Surface energy and mean nearest-neighbour distance across films that contain nickel

Here are 17 films that contain nickel. We calculated their surface energy and mean nearest-neighbour distance with PET-OMat-S, using UPET.

| crystal | crystal structure | film | surface energy (J/m²) | mean nearest-neighbour distance (Å) |
|---|---|---|---|---|
| SrNi2As2(101) | I4/mmm | 11.4 Å | 0.6 | 2.479 |
| NiAs2(001) | Pa-3 | 8.7 Å | 0.7 | 2.327 |
| La3Ni2B2N3(100) | I4/mmm | 3.7 Å | 1.1 | 1.907 |
| NiSi2(110) | fluorite | 11.4 Å | 1.1 | 2.315 |
| LaNi2Ge2(100) | I4/mmm | 6.2 Å | 1.2 | 2.479 |
| NiPdSiGe(010) | Pmc2_1 | 6.1 Å | 1.3 | 2.372 |
| AlNiCu(11-20) | P3m1 | 8.0 Å | 1.6 | 2.423 |
| NiMoSi(110) | half-Heusler | 3.9 Å | 1.6 | 2.343 |
| Co2NiSi6(10-10) | P-3m1 | 13.1 Å | 1.7 | 2.298 |
| MnFeNi2(110) | Pmmm | 6.3 Å | 2.0 | 2.450 |
| Fe2CoNi3(100) | C2 | 6.1 Å | 2.1 | 2.459 |
| LuNi2B2C(100) | I4/mmm | 5.2 Å | 2.1 | 1.819 |
| Fe3Ni(110) | Fm-3m | 4.0 Å | 2.1 | 2.405 |
| FeNi(101) | P4/mmm | 6.1 Å | 2.2 | 2.489 |
| FeNi2(001) | I4/mmm | 15.9 Å | 2.3 | 2.481 |
| CoNi(11-20) | WC type | 7.3 Å | 2.5 | 2.390 |
| CoNiB2(100) | Pmn2_1 | 7.4 Å | 2.7 | 1.938 |

For the mean nearest-neighbour distance, the two ends are FeNi(101) at 2.489 Å and LuNi2B2C(100) at 1.819 Å. What about the mean nearest-neighbour distance and the surface energy? In this table I don't see a clear link between them. Here's a pair worth a look. Mean nearest-neighbour distance: 2.479 Å for LaNi2Ge2(100), 2.489 Å for FeNi(101). Close. Surface energy: 1.2 J/m² and 2.2 J/m². Not close.